## A table of oxygen interstitials: gap between filled and empty levels and maximum shift of a host atom

The table brings together 11 oxygen interstitials and their gap between filled and empty levels and maximum shift of a host atom, every figure the result of a calculation with PBEsol, run in VASP.

```
crystal    crystal structure                                                                     defect  gap between filled and empty levels (eV)  max. shift of a host atom (Å)
ZrTi3O8                   Pm                                           O interstitial, cell of 25 atoms                                      2.76                          1.098
Mg3HgTe3S               P3m1                                           O interstitial, cell of 33 atoms                                      0.93                          1.042
SiGeO4                  P2_1                                           O interstitial, cell of 25 atoms                                      3.41                          0.710
MnO                     R-3m                                           O interstitial, cell of 29 atoms                                      0.25                          0.617
AlSb             zinc blende                                           O interstitial, cell of 55 atoms                                      1.08                          0.520
NaAuO2                  Cmcm                                           O interstitial, cell of 33 atoms                                      1.17                          0.492
Se                    P3_121                                           O interstitial, cell of 28 atoms                                      0.34                          0.481
ScNiSb          half-Heusler                                           O interstitial, cell of 25 atoms                                      0.19                          0.455
Al3SbAsP                  Cm                                           O interstitial, cell of 37 atoms                                      0.93                          0.439
Al2Fe                 I4/mmm                                           O interstitial, cell of 28 atoms                                      0.00                          0.300
NbCoSn                 I-4m2  O interstitial, −1.5% biaxial strain in the (001) plane, cell of 25 atoms                                      0.18                          0.181
```

The O interstitial in ZrTi3O8 has the largest maximum shift of a host atom in the table, 1.098 Å, and the O interstitial in NbCoSn the smallest maximum shift of a host atom, 0.181 Å. The maximum shift of a host atom and the gap between filled and empty levels move together for most of these crystals, a larger maximum shift of a host atom generally coming with a larger gap between filled and empty levels.

The trend is not without exceptions. The maximum shift of a host atom of the O interstitial in Mg3HgTe3S is larger than that of the O interstitial in NaAuO2, 1.042 Å compared with 0.492 Å, but the gap between filled and empty levels of the O interstitial in Mg3HgTe3S is smaller: 0.93 eV against 1.17 eV. Another pair that goes against the trend is the O interstitial in MnO and the O interstitial in Al3SbAsP. Although the O interstitial in MnO has a larger maximum shift of a host atom (0.617 Å, against 0.439 Å for the O interstitial in Al3SbAsP), its gap between filled and empty levels is smaller: 0.25 eV as opposed to 0.93 eV.